Table of density, formation energy and mean nearest-neighbour distance for crystals that contain niobium

For 11 crystals that contain niobium, the density, formation energy and mean nearest-neighbour distance were calculated with PBEsol, using VASP 6.6.1. The table collects the results. Calculations of this kind do not show whether all of these crystals can be made. Some of them exist only on paper.

| crystal | structure | density (g/cm³) | formation energy (eV/atom) | mean nearest-neighbour distance (Å) |
|---|---|---|---|---|
| NbW4 | Fmmm | 17.2 | -0.0414 | 2.727 |
| TaNbAl4Ni2 | Cm | 7.2 | -0.2440 | 2.646 |
| TiNb2Ru3 | P-3m1 | 9.9 | -0.3544 | 2.665 |
| Ta3NbSe10 | Cm | 6.2 | -0.3700 | 2.457 |
| NbPt6Mo | P-6m2 | 18.6 | -0.4719 | 2.718 |
| Zr2Nb2Si3Ge | Pm | 6.5 | -0.4926 | 2.627 |
| Ta4Nb3C7 | R3m | 11.7 | -0.6608 | 2.218 |
| TaNbCN | Amm2 | 11.6 | -0.9194 | 2.191 |
| NbInO2 | R-3m | 7.0 | -1.7308 | 2.328 |
| Ti3NbN4 | Cmmm | 6.3 | -1.7745 | 2.108 |
| Ti4NbN5 | I4/mmm | 6.1 | -1.8022 | 2.089 |

Crystals with a larger mean nearest-neighbour distance mostly have a higher formation energy as well. The tendency does not hold for NbPt6Mo and TaNbAl4Ni2. The mean nearest-neighbour distance of NbPt6Mo is larger (2.718 Å against 2.646 Å), but its formation energy is lower (-0.4719 eV/atom against -0.2440 eV/atom). For the formation energy, the mean is -1.4987 eV/atom over the 3 crystals that contain nitrogen and -0.5457 eV/atom over all others. The highest formation energy belongs to NbW4 (-0.0414 eV/atom), the lowest formation energy to Ti4NbN5 (-1.8022 eV/atom).